Band gap and bulk modulus for a set of crystals of two elements

Calculated band gap and bulk modulus are tabulated for 8 crystals of two elements. Calculations were done with r2SCAN+rVV10 in the unnamed code. The mean atomic mass is not a calculated result. It follows from the formula.

| crystal | structure | band gap (eV) | mean atomic mass (u) | bulk modulus (GPa) |
|---|---|---|---|---|
| TlF | Pbcm | 3.2 | 112 | 21 |
| ZnTe | zinc blende | 1.8 | 96 | 52 |
| LiI | rock salt | 5.0 | 67 | 23 |
| BaS3 | P-42_1m | 1.8 | 58 | 42 |
| Na2Te | antifluorite | 2.6 | 58 | 22 |
| ZnF2 | rutile | 4.2 | 34 | 121 |
| MgB4 | Pnma | 0.4 | 14 | 163 |
| Li2O | antifluorite | 5.7 | 10 | 89 |

The largest band gap is found for Li2O (5.7 eV), the smallest for MgB4 (0.4 eV). The band gap and the bulk modulus appear unrelated here.